## Band gap, mean nearest-neighbour distance and formation energy of crystals that contain lithium

For 8 crystals that contain lithium I computed the band gap, mean nearest-neighbour distance and formation energy using r2SCAN+D3(BJ) as implemented in the unnamed plane-wave code. The values are collected below.

```
crystal               band gap (eV)  mean nearest-neighbour distance (Å)  formation energy (eV/atom)
LiLaTi2O6 (P4/mmm)              2.5                                2.071                      −3.316
LiCuS (P6_3/mmc)                1.4                                2.401                      −0.848
LiSbO3 (R-3)                    3.9                                1.987                      −1.870
LiZnP (half-Heusler)            1.5                                2.451                      −0.672
LiAsO2 (P3m1)                   2.1                                1.912                      −1.429
LiAg (CsCl type)                0.0                                2.682                      −0.175
LiH3Se3C (Pna2_1)               2.2                                1.597                      −0.074
LiAgAuSn (F-43m)                0.0                                2.836                      −0.285
```

I see the mean nearest-neighbour distance and the band gap moving in opposite directions in most cases: a crystal with a larger mean nearest-neighbour distance usually has a smaller band gap. An exception I find is LiLaTi2O6, whose mean nearest-neighbour distance (2.071 Å) is larger than that of LiAsO2 (1.912 Å) while its band gap (2.5 eV) is larger than that of LiAsO2 (2.1 eV). Mean band gap: 2.8 eV over the 3 crystals that contain oxygen, 1.0 eV over the rest.